Electron affinity and minimum direct gap of films that contain aluminium

Using GPAW 26.7.0 with PBE0@PBE, the electron affinity and minimum direct gap were calculated for 13 films that contain aluminium, and the results are collected in the table below. For the relaxation of the crystal structures, PBE was used, a different method from the one behind these values.

| crystal | crystal structure | film | electron affinity (eV) | minimum direct gap (eV) |
|---|---|---|---|---|
| TaAlO4(010) | Pbcn | 11.4 Å | 2.66 | 6.0 |
| AlGaO3(100) | C2/m | 11.8 Å | 3.09 | 5.5 |
| Al2BN3(100) | Cmc2_1 | 13.4 Å | 1.43 | 4.7 |
| AlN(11-20) | wurtzite | 6.3 Å | 2.42 | 4.7 |
| GaAlN2(010) | Cm | 7.9 Å | 2.91 | 4.1 |
| AlH3(11-20) | R-3c | 9.0 Å | 3.94 | 4.1 |
| AlGaB2N4(11-20) | P3m1 | 5.8 Å | 2.34 | 4.0 |
| AlGa2P3(100) | Cmc2_1 | 17.5 Å | 3.25 | 3.1 |
| InAlN2(010) | Pmc2_1 | 11.6 Å | 3.68 | 2.8 |
| AlP(110) | zinc blende | 9.7 Å | 4.19 | 2.7 |
| AlB2P3(110) | Cmc2_1 | 5.2 Å | 4.02 | 2.5 |
| Ga3AlAs4(11-20) | P3m1 | 6.1 Å | 3.93 | 2.2 |
| AlIn2As3(100) | I-4m2 | 6.4 Å | 4.09 | 2.2 |

If the table is split, the 3 crystals that contain phosphorus give a mean minimum direct gap of 2.8 eV, and the remaining crystals give 4.0 eV. On the whole, the electron affinity tends to be smaller where the minimum direct gap is larger.

AlGaO3(100) departs from this tendency: its minimum direct gap is larger than that of AlGaB2N4(11-20) (5.5 eV against 4.0 eV), yet its electron affinity is larger (3.09 eV against 2.34 eV). Another case that does not fit is the comparison of TaAlO4(010) with Al2BN3(100). Here TaAlO4(010) reaches a larger minimum direct gap of 6.0 eV, compared with 4.7 eV for Al2BN3(100), and yet its electron affinity of 2.66 eV is larger than the 1.43 eV of Al2BN3(100).